## Computed formation energy, density of states near the Fermi level and lattice parameter a of selected crystals of space group R-3m that contain tin

The 9 crystals of space group R-3m that contain tin in the following table were each treated with HSE06 in the unnamed code, and the table shows the calculated formation energy, density of states near the Fermi level and lattice parameter a.

| crystal | formation energy (eV/atom) | DOS within 0.2 eV of the Fermi level (states/eV per atom) | a (Å) |
|---|---|---|---|
| InCuSn | -0.017 | 0.31 | 4.523 |
| CuAgSn | 0.075 | 0.23 | 4.473 |
| CuAuSn | -0.005 | 0.28 | 4.440 |
| MgSn2Bi2 | 0.004 | 0.29 | 4.420 |
| MgSn2Sb2 | -0.106 | 0.26 | 4.298 |
| MgSn2As2 | -0.245 | 0.24 | 4.048 |
| MgSn2P2 | -0.222 | 0.25 | 3.921 |
| Sn4C3O | 0.843 | 0.18 | 3.403 |
| VSnO2 | -1.916 | 0.11 | 3.083 |

Crystals with a larger lattice parameter a tend to have a higher density of states near the Fermi level as well, although the trend is not perfect. Compare CuAgSn with MgSn2Sb2: CuAgSn has the larger lattice parameter a (4.473 Å against 4.298 Å) but the lower density of states near the Fermi level (0.23 states/eV per atom against 0.26 states/eV per atom). The density of states near the Fermi level does not change in one direction along the series MgSn2P2 0.25 states/eV per atom, MgSn2As2 0.24 states/eV per atom, MgSn2Sb2 0.26 states/eV per atom, MgSn2Bi2 0.29 states/eV per atom, even though only one element is replaced down its group.